We calculate the density, minimum direct gap and mean nearest-neighbour distance of 10 crystals that contain silicon with PBE+D2, using Quantum ESPRESSO, and collect the results below. Unlike the other columns, the mean atomic mass follows from the formula rather than from the calculations.

| crystal | density (g/cm³) | minimum direct gap (eV) | mean atomic mass (u) | mean nearest-neighbour distance (Å) |
|---|---|---|---|---|
| Si5Ge3 (P-43m) | 3.605 | 0.454 | 44.8 | 2.361 |
| ZnSiN2 (P3m1) | 4.762 | 0.730 | 30.4 | 1.785 |
| ZnSiN2 (R3m) | 4.761 | 0.699 | 30.4 | 1.783 |
| SiO2 (P6_222) | 2.401 | 5.821 | 20.0 | 1.618 |
| SiO2 (Fd-3m) | 1.924 | 5.394 | 20.0 | 1.615 |
| SiO2 (P3_221) | 2.668 | 6.152 | 20.0 | 1.623 |
| Si3N4 (P6_3/m) | 3.165 | 4.523 | 20.0 | 1.738 |
| SiO2 (Ima2) | 1.867 | 5.939 | 20.0 | 1.620 |
| SiO2 (fluorite) | 4.221 | 2.106 | 20.0 | 1.973 |
| SiC (zinc blende) | 3.229 | 4.560 | 20.0 | 1.885 |

The minimum direct gap ranges from 0.454 eV for Si5Ge3 up to 6.152 eV for SiO2 (P3_221). Crystals with a higher density mostly have a smaller minimum direct gap. ZnSiN2 (P3m1) and Si5Ge3 go the other way. ZnSiN2 (P3m1) has the higher density, 4.762 g/cm³ against 3.605 g/cm³, and still its minimum direct gap is larger, 0.730 eV against 0.454 eV. We see a further exception in SiO2 (P3_221) versus SiO2 (Fd-3m). The density of SiO2 (P3_221) is higher (2.668 g/cm³ against 1.924 g/cm³ for SiO2 (Fd-3m)), and still the minimum direct gap of SiO2 (P3_221) is larger, at 6.152 eV against 5.394 eV. Crystals that contain oxygen, 5 in all, average 5.082 eV in minimum direct gap, against 2.193 eV for the remainder.